Below are calculated mean nearest-neighbour distance and Young's modulus for 11 crystals of space group C2/m. The calculations used PET-MAD-S 1.6 and ran in UPET 0.3.1. The mean atomic mass is simply worked out from the chemical formula, not from the calculations.

```
crystal     mean atomic mass (u)  mean nearest-neighbour distance (Å)  Young's modulus (GPa)
AlIn2Sb2N                  85.69                                 2.32                  29.05
SnBiSbTe4                 137.12                                 3.04                  33.41
CaAu2Sn2                  134.29                                 2.84                  45.91
AlGaTe3                    95.90                                 2.66                  56.26
AlGaSe3                    66.72                                 2.43                  84.85
Ge8Te4Se3S                 85.03                                 2.85                  90.22
AlGaS3                     38.58                                 2.29                 109.29
Ta2Nb4N3                   86.17                                 2.15                 247.70
Zr4HfTa2N7                 71.67                                 2.23                 284.64
Sc2AlInN4                  35.97                                 2.15                 339.15
W2SiGeO8                   49.70                                 1.84                 406.96
```

In most cases, the crystal with the higher Young's modulus has the smaller mean nearest-neighbour distance. Not every crystal fits. Ge8Te4Se3S has a higher Young's modulus than AlIn2Sb2N, 90.22 GPa against 29.05 GPa. Yet its mean nearest-neighbour distance is larger, 2.85 Å against 2.32 Å. Group the crystals by whether they contain tellurium. The 3 that do have a mean Young's modulus of 59.96 GPa. The others have 193.44 GPa.